We calculated the minimum direct gaps of 12 crystals of space group I-42m with HSE06, using VASP 6.6.1, and the results are given below. Before these calculations, the crystal structures were relaxed with r2SCAN. The mean atomic mass was derived from the formula rather than computed.

| crystal | mean atomic mass (u) | minimum direct gap (eV) |
|---|---|---|
| VCu3O4 | 38.2 | 2.0 |
| ScGaCu2S4 | 46.3 | 2.4 |
| Cu2ZnSnS4 | 54.9 | 1.2 |
| Cu2HgSiS4 | 60.5 | 1.6 |
| MgCd3S4 | 61.2 | 2.7 |
| Al3InAs4 | 61.9 | 2.2 |
| TiCu2HgS4 | 63.0 | 1.5 |
| Ga4SbAsP2 | 67.2 | 1.4 |
| ZnCu2GeSe4 | 72.6 | 0.8 |
| Cu2ZnSnSe4 | 78.4 | 0.6 |
| MgAg2GeSe4 | 78.6 | 1.2 |
| TlCd2AgSe4 | 106.6 | 0.7 |

- Where the minimum direct gap was larger, the mean atomic mass was usually lower.
- One exception was MgCd3S4: its minimum direct gap was larger than that of VCu3O4 (2.7 eV against 2.0 eV), yet its mean atomic mass was higher (61.2 u against 38.2 u).
- The minimum direct gap ranged from 0.6 eV for Cu2ZnSnSe4 to 2.7 eV for MgCd3S4.